Formation energy and mean nearest-neighbour distance computed for a set of crystals that contain tungsten

For this entry we calculated the formation energy and mean nearest-neighbour distance of 13 crystals that contain tungsten, using LDA as implemented in Quantum ESPRESSO. No calculation is needed for the mean atomic mass: it follows from the chemical formula.

| crystal | structure | mean atomic mass (u) | formation energy (eV/atom) | mean nearest-neighbour distance (Å) |
|---|---|---|---|---|
| HfW2MoN2 | P4mm | 111.69 | -0.887 | 2.140 |
| VW2N3 | R32 | 76.77 | -0.994 | 2.104 |
| RbW2O6 | Fd-3m | 61.02 | -2.445 | 2.060 |
| TaWN | P3m1 | 126.27 | -0.686 | 2.146 |
| WMoSi2Ge2 | C2/m | 80.20 | -0.301 | 2.605 |
| TaCrWC | P-6m2 | 107.20 | 0.062 | 2.256 |
| W2N | R-3m | 127.23 | -0.374 | 2.141 |
| NbWSeS3 | P3m1 | 75.32 | -1.023 | 2.437 |
| ZrHfV2W2 | Pmma | 123.21 | -0.102 | 2.732 |
| Nb2W | I4/mmm | 123.22 | -0.046 | 2.755 |
| WMo | Fd-3m | 139.90 | -0.008 | 2.705 |
| HfWB2 | Amm2 | 95.99 | -0.725 | 2.103 |
| NbW3 | P4/mmm | 161.11 | -0.067 | 2.735 |

Of all the entries, Nb2W has the largest mean nearest-neighbour distance, at 2.755 Å, and RbW2O6 has the smallest, at 2.060 Å. The formation energy and the mean nearest-neighbour distance mostly rise together here, with a few crystals out of step. Take TaCrWC (formation energy 0.062 eV/atom, mean nearest-neighbour distance 2.256 Å) and ZrHfV2W2 (formation energy -0.102 eV/atom, mean nearest-neighbour distance 2.732 Å). The first has the higher formation energy, but its mean nearest-neighbour distance is smaller, which goes against the trend. Whether all of these crystals can be made is not something these calculations reveal. Some of them exist only on paper.